Results for crystals of space group P-3m1 that contain oxygen: density and volume per atom

The values below are density and volume per atom of 17 crystals of space group P-3m1 that contain oxygen, computed with PBE as implemented in VASP 6.6.1. The mean atomic mass is not a calculated result but follows from the formula.

```
crystal    density (g/cm³)  mean atomic mass (u)  volume per atom (Å³)
Ba5HfO2               5.50                112.14                  33.8
Sr2AlO                3.67                 54.56                  24.7
Ta2Bi2O              11.84                159.17                  22.3
Sc2GaBiO2             5.92                 66.77                  18.7
In3O2                 6.71                 75.29                  18.6
Ti2BiO3               5.92                 58.79                  16.5
LiAl2O3               2.13                 18.15                  14.2
Zn4O                  6.74                 55.50                  13.7
Ga3O2                 5.94                 48.23                  13.5
Hf4N2O               13.44                108.28                  13.4
LiAl3O                2.58                 20.78                  13.4
Ca2RuO3               5.14                 38.20                  12.3
ScTi2O2               4.78                 34.54                  12.0
Mg2O5                 2.66                 18.37                  11.4
Mg2CdO3               5.30                 34.84                  10.9
Mg2GaO3               4.40                 27.72                  10.5
HfSi2O6               6.73                 36.74                   9.1
```

As a tendency, the volume per atom grows with the mean atomic mass across these crystals. The tendency does not hold for HfSi2O6 and LiAl2O3. With 36.74 u against 18.15 u, HfSi2O6 leads in mean atomic mass, while its volume per atom of 9.1 Å³ is smaller than the 14.2 Å³ of LiAl2O3. In mean atomic mass, Sr2AlO and Zn4O are close, at 54.56 u and 55.50 u, yet in volume per atom they are well apart, at 24.7 Å³ and 13.7 Å³.